# Results for crystals that contain copper: Fermi velocity, elastic constant C11 and elastic constant C12

This table holds calculated Fermi velocity, elastic constant C11 and elastic constant C12 for 6 crystals that contain copper. The calculations were done in VASP at the PBE+D3(BJ) level.

\begin{tabular}{lrrrr}
\hline
crystal & structure & mean Fermi velocity (×10⁵ m/s) & C11 (GPa) & C12 (GPa) \\
\hline
CuI2 & P4/mmm & 5.803 & 89.3 & 37.0 \\
CuBr2 & P4/mmm & 4.661 & 116.1 & 39.8 \\
CuCl2 & P4/mmm & 4.181 & 143.2 & 48.1 \\
CuO & P4\_2/mmc & 2.920 & 211.3 & 79.3 \\
CuSnO2 & I4mm & 3.029 & 128.2 & 108.5 \\
GaCuO2 & P4mm & 5.218 & 102.8 & 121.4 \\
\hline
\end{tabular}

If one sorts the crystals by elastic constant C11, the Fermi velocity mostly moves the other way: a higher elastic constant C11 tends to come with a lower Fermi velocity. One exception is CuCl2. Its elastic constant C11 is higher than that of CuSnO2 (143.2 GPa against 128.2 GPa), and still its Fermi velocity, at 4.181 ×10⁵ m/s, is higher than that of CuSnO2, at 3.029 ×10⁵ m/s.